Listed here are 9 crystals that contain copper, each with its phonon-limited resistivity at 300 K, electron mean free path at 300 K and density as calculated in the unnamed code at the PBEsol level.

| crystal | resistivity from phonons at 300 K (μΩ cm) | electron mean free path at 300 K (nm) | density (g/cm³) |
|---|---|---|---|
| Sr2NiCuSb2 (P-6m2) | 25.08 | 10 | 6.013 |
| NiCu2 (Cmcm) | 2.64 | 41 | 9.387 |
| CuAu3 (Pmm2) | 4.12 | 22 | 17.171 |
| NiCuRu (P3m1) | 13.35 | 5 | 10.389 |
| Cu4AuSn (F-43m) | 11.99 | 8 | 11.334 |
| InCuPd2 (I4/mmm) | 3.43 | 34 | 10.874 |
| NiCu3 (P6_3/mmc) | 3.38 | 25 | 9.374 |
| Al3Cu (Cmmm) | 4.81 | 14 | 4.080 |
| Cu3Pd (P6_3/mmc) | 3.07 | 30 | 10.110 |

Crystals with a higher phonon-limited resistivity at 300 K mostly have a shorter electron mean free path at 300 K, although the trend is not strict. One exception to this is Sr2NiCuSb2, which has a higher phonon-limited resistivity at 300 K than NiCuRu (25.08 μΩ cm against 13.35 μΩ cm), yet its electron mean free path at 300 K of 10 nm is longer than the 5 nm of NiCuRu. The electron mean free path at 300 K ranges from 5 nm for NiCuRu up to 41 nm for NiCu2.